Ran 13 crystals of space group Im-3m in VASP with PBE+U. The table lists the resulting net spin moment per atom, volume per atom and formation energy. Mean atomic mass was taken from the chemical formula. No calculation involved.

| crystal | net moment per atom (μB) | mean atomic mass (u) | volume per atom (Å³) | formation energy (eV/atom) |
|---|---|---|---|---|
| Eu3Zn6Ge2 | 1.977 | 90 | 21.4 | −0.258 |
| Eu4Ga12Pt | 0.000 | 96 | 20.8 | −0.451 |
| Gd3Al2Au6 | 2.074 | 155 | 22.1 | −0.625 |
| Gd4Ni6IrSi6 | 1.728 | 79 | 15.7 | −0.703 |
| Eu6Ga4Pt13 | 1.832 | 162 | 20.1 | −0.818 |
| Eu6Al4Pt13 | 1.832 | 155 | 20.0 | −0.907 |
| Ni3SbF12 | 0.312 | 33 | 15.2 | −2.272 |
| Co3BiF12 | 0.250 | 38 | 16.4 | −2.282 |
| Cs4NiCu3F12 | 0.050 | 50 | 15.4 | −2.342 |
| Cs4MgCo3F12 | 0.450 | 48 | 15.6 | −2.777 |
| Na4Mn3ZnF12 | 0.250 | 28 | 14.4 | −2.843 |
| Rb4Mn3ZnF12 | 0.250 | 40 | 15.7 | −2.973 |
| K4Mn3ZnF12 | 0.250 | 31 | 15.1 | −2.982 |

Most crystals here follow one pattern. The higher the mean atomic mass, the larger the volume per atom. A few break it. Not all pairs follow. For Cs4NiCu3F12, mean atomic mass is 50 u and volume per atom is 15.4 Å³. For Co3BiF12, mean atomic mass is 38 u and volume per atom is 16.4 Å³. So the higher mean atomic mass comes with the smaller volume per atom here. Mean volume per atom for the 7 crystals that contain fluorine: 15.4 Å³. For the rest: 20.0 Å³. One element changes down a group: Na4Mn3ZnF12 14.4 Å³, K4Mn3ZnF12 15.1 Å³, Rb4Mn3ZnF12 15.7 Å³. Volume per atom rises at each step.